Crystals of the ReO3 type: lattice parameter a, band gap and density

For 6 crystals of the ReO3 type, we calculated the lattice parameter a, band gap and density with HISS in the unnamed code, and the results are listed in the table. One column is not a result of the calculations at all: the mean atomic mass is given by the formula.

| crystal | mean atomic mass (u) | a (Å) | band gap (eV) | density (g/cm³) |
|---|---|---|---|---|
| Li3N | 8.7 | 3.838 | 2.2 | 1.0 |
| Cu3N | 51.2 | 3.810 | 1.3 | 6.1 |
| Na3P | 25.0 | 5.480 | 1.1 | 1.0 |
| Ag3P | 88.6 | 4.806 | 2.1 | 5.3 |
| Au3N | 151.2 | 4.264 | 1.5 | 13.0 |
| Cu3P | 55.4 | 4.396 | 1.6 | 4.3 |

The lattice parameter a and the band gap of these crystals do not follow each other in any clear way. With 3.838 Å and 3.810 Å, Li3N and Cu3N are almost equal in lattice parameter a, yet the band gap is 2.2 eV for Li3N and 1.3 eV for Cu3N. The band gap runs from 1.1 eV for Na3P up to 2.2 eV for Li3N.